Calculated ionisation energy and electron affinity of films that contain calcium

Calculated values of the ionisation energy and electron affinity for 9 films that contain calcium are summarized below. The calculations used r2SCAN as implemented in VASP. The geometries were taken from a preceding relaxation with PBE.

| crystal | crystal structure | film | ionisation energy (eV) | electron affinity (eV) |
|---|---|---|---|---|
| BaCaMg4N4(110) | – | 11 Å, Ca at the surface | 3.4 | 3.241 |
| CaZn2Sb2(10-11) | P-3m1 | 10.4 Å | 4.2 | 3.518 |
| CaMg2Bi2(11-20) | P-3m1 | 9.6 Å | 4.3 | 3.288 |
| CaV2O6(110) | C2/m | 13.8 Å | 7.6 | 4.848 |
| CaO(110) | rock salt | 13.7 Å | 3.8 | 1.096 |
| CaHfTeO2(100) | I4mm | 3.8 Å | 4.5 | 2.511 |
| CaMnO3(100) | Pnma | 10.7 Å | 6.1 | 5.495 |
| SrCa2F6(110) | – | 10 Å, F at the surface | 8.3 | 1.019 |
| Ba2CaMoO6(110) | Fm-3m | 6.0 Å | 4.9 | 2.115 |

For these crystals, knowing the ionisation energy says little about the electron affinity. The ionisation energy ranges from 3.4 eV for BaCaMg4N4(110) to 8.3 eV for SrCa2F6(110).